### Results for crystals that contain silicon: minimum direct gap and density

Using VASP with HSE06, I calculated the minimum direct gap and density of 11 crystals that contain silicon, and these are the values.

\begin{tabular}{lrr}
\hline
crystal & minimum direct gap (eV) & density (g/cm³) \\
\hline
SiS2 (I-42d) & 4.42 & 2.3 \\
SnSiO4 (F-43m) & 5.00 & 2.6 \\
SiO2 (C2/m) & 8.17 & 4.1 \\
CaSiO3 (cubic perovskite) & 6.91 & 4.2 \\
SiO2 (fluorite) & 3.61 & 4.4 \\
BaSiF6 (R-3m) & 10.04 & 4.4 \\
Cu2SiSeS2 (Imm2) & 1.41 & 4.4 \\
ZnCu2SiTe4 (I-42m) & 1.18 & 5.7 \\
CdCu2SiTe4 (I-42m) & 1.31 & 5.7 \\
ZnSiBiSb (I2\_12\_12\_1) & 0.41 & 6.1 \\
Au2SiPbS4 (I222) & 2.34 & 6.2 \\
\hline
\end{tabular}

Au2SiPbS4 has the highest density in the table (6.2 g/cm³), and SiS2 has the lowest density (2.3 g/cm³). Crystals with a larger minimum direct gap mostly have a lower density. Compared with SiS2, BaSiF6 has a larger minimum direct gap (10.04 eV against 4.42 eV) and still a density that is higher (4.4 g/cm³ against 2.3 g/cm³). Au2SiPbS4 likewise does not follow the tendency when compared with ZnCu2SiTe4. Its minimum direct gap is larger (2.34 eV versus 1.18 eV), but its density is higher (6.2 g/cm³ versus 5.7 g/cm³).